Computed band gap, volume per atom and density across crystals that contain sulfur

The table lists band gap, volume per atom and density for 7 crystals that contain sulfur, calculated with sX-LDA in VASP 6.6.1. The calculations do not produce the mean atomic mass. The formula determines it.

| crystal | structure | band gap (eV) | volume per atom (Å³) | density (g/cm³) | mean atomic mass (u) |
|---|---|---|---|---|---|
| AlS | P6_3/mmc | 1.875 | 21.052 | 2.33 | 29.5 |
| ZrS2 | CdI2 type | 1.228 | 22.104 | 3.89 | 51.8 |
| SnS2 | P6_3mc | 1.720 | 22.363 | 4.53 | 60.9 |
| InS | P6_3/mmc | 1.134 | 25.621 | 4.76 | 73.4 |
| ZrPt2S6 | P-31m | 1.632 | 20.697 | 6.01 | 74.9 |
| PtS2 | P6_3mc | 0.993 | 18.492 | 7.76 | 86.4 |
| PtS2 | CdI2 type | 0.593 | 17.810 | 8.06 | 86.4 |

The highest density belongs to PtS2 (CdI2 type) (8.06 g/cm³), the lowest to AlS (2.33 g/cm³). Across the table, mean atomic masses and densities mostly rise together. The mean atomic mass in u, divided by the volume per atom in Å³, gives the density once multiplied by 1.6605. The result is in g/cm³.